Calculated densities of states near the Fermi level of crystals of space group Immm

For 11 crystals of space group Immm, the table reports densities of states near the Fermi level as obtained from calculations with LDA. These calculations were carried out in CP2K. The geometries used here come from an earlier relaxation with PBEsol. The mean atomic mass is not a calculated result. It follows directly from the chemical formula.

| crystal | mean atomic mass (u) | DOS within 0.2 eV of the Fermi level (states/eV per atom) |
|---|---|---|
| Sb2Te3 | 125.26 | 0.62 |
| Mn2ZnS3 | 45.24 | 0.51 |
| Ti2VCN2 | 31.12 | 0.45 |
| V3B4 | 28.01 | 0.41 |
| Zr2TiN3 | 45.39 | 0.38 |
| Ti2CrN3 | 31.63 | 0.37 |
| Al3Cu2 | 41.61 | 0.34 |
| CrGe2S3 | 48.91 | 0.26 |
| CoNi2Si6 | 38.31 | 0.15 |
| La5As4P | 102.52 | 0.12 |
| CrB4 | 19.05 | 0.10 |

No systematic trend links the density of states near the Fermi level to the mean atomic mass in this set. Across the table, the density of states near the Fermi level is highest for Sb2Te3 and lowest for CrB4. The two values are 0.62 states/eV per atom and 0.10 states/eV per atom.